### Table: effective electron mass and median optical transition energy for crystals that contain arsenic

We ran PBEsol calculations in GPAW on 8 crystals that contain arsenic and collected their effective electron mass and median optical transition energy in the table below.

```
crystal            electron mass (mₑ)  median optical transition energy (eV)
Ba3AsPS8 (P3m1)                 0.358                                   5.73
MgSiAs2 (I-42d)                 0.342                                   3.86
Ba3As2S8 (P-3m1)                0.340                                   5.56
B2AsP (P-4m2)                   0.337                                   5.69
BAs (zinc blende)               0.289                                   5.53
Al2AsN (Cm)                     0.193                                   4.61
Mg2SiSnAs4 (I-4)                0.095                                   3.54
GaAs (wurtzite)                 0.026                                   3.54
```

Crystals with a larger effective electron mass tend to have a higher median optical transition energy as well, though this is a tendency and not a strict rule. For MgSiAs2 and B2AsP the rule breaks down. The effective electron mass is 0.342 mₑ for MgSiAs2 and 0.337 mₑ for B2AsP, while the median optical transition energy is 3.86 eV for MgSiAs2 and 5.69 eV for B2AsP, so the median optical transition energy of MgSiAs2 is lower. Although MgSiAs2 and B2AsP are close in effective electron mass (0.342 mₑ and 0.337 mₑ), they are well apart in median optical transition energy (3.86 eV and 5.69 eV).